# Results of a calculation of volume per atom and net spin moment per atom for crystals that contain rhodium

We calculated the volume per atom and net spin moment per atom of 13 crystals that contain rhodium with PBEsol as implemented in VASP, and the table that follows reports the values obtained. The mean atomic mass in the table is not a result of the calculations but follows directly from the chemical formula.

```
crystal,volume per atom (Å³),mean atomic mass (u),net moment per atom (μB)
AlCoRh (P3m1),12.53,62.94,0.336
EuRh2Si2 (I4/mmm),16.57,82.79,1.355
Al4CoNi2Rh (Imma),12.06,48.39,0.063
CoNi2Rh3 (R32),12.27,80.84,0.884
Fe2CoRh (Heusler),12.07,68.38,2.148
Al6CoPtRh4 (P4/mmm),13.05,68.96,0.014
Co3PtRh (R3m),12.26,94.96,1.169
Ti4NiRh5 (P4/mmm),13.96,76.47,0.020
MnFeRh2 (P4/mmm),12.98,79.15,0.000
Co13Rh3 (Cmm2),11.05,67.18,1.387
CeIn3Ag2Rh (P-4m2),21.91,114.75,0.107
Co4NiRh (P3m1),11.08,66.22,1.282
Co4Rh (I4/m),11.19,67.73,1.491
```

Of all the crystals listed, CeIn3Ag2Rh shows the largest volume per atom (21.91 Å³) and Co13Rh3 the smallest (11.05 Å³). As a rule, though not without exceptions, the crystals with a higher mean atomic mass are also those with a larger volume per atom. Not all crystals follow the trend, as Co3PtRh and Al6CoPtRh4 show. The mean atomic mass is higher for Co3PtRh (94.96 u versus 68.96 u), but the volume per atom of Co3PtRh, 12.26 Å³, is smaller than that of Al6CoPtRh4, 13.05 Å³.